The following table gives the calculated outward shift of the neighbours and maximum shift of a host atom for each of 9 point defects in crystals that contain lithium. All values were obtained with r2SCAN+D3(BJ) in the unnamed plane-wave code.

```
crystal	crystal structure	defect	mean outward shift of neighbours (Å)	max. shift of a host atom (Å)
NaLiAl2Se4	C222_1	Na vacancy, cell of 31 atoms	-0.11	0.4
LiHO	P4/nmm	Li vacancy, cell of 47 atoms	0.15	0.4
NaLiNb2O6	R3	Nb-on-Na antisite, cell of 40 atoms	-0.17	0.4
Li4MgHg2Ge	R3m	Li-on-Hg antisite (14-fold site), cell of 32 atoms	0.00	0.1
Li2In2SeS3	C2	Se-on-S antisite (site 2 of 2), cell of 48 atoms	0.09	0.1
LiTaO3	R3c	O vacancy, cell of 39 atoms	0.02	0.1
NaLi3H4	Pm-3m	Na vacancy, cell of 31 atoms	-0.03	0.1
LiIn2Ru	Heusler	Ru vacancy, cell of 31 atoms	-0.02	0.1
LiPd2Ge	Heusler	Ge vacancy, cell of 31 atoms	-0.01	0.0
```

The outward shift of the neighbours ranges from -0.17 Å for the Nb-on-Na antisite in NaLiNb2O6 to 0.15 Å for the Li vacancy in LiHO. In this table, the outward shift of the neighbours and the maximum shift of a host atom show no clear relation to each other. The mean outward shift of the neighbours is -0.10 Å among the 3 crystals that contain sodium and 0.04 Å among the rest.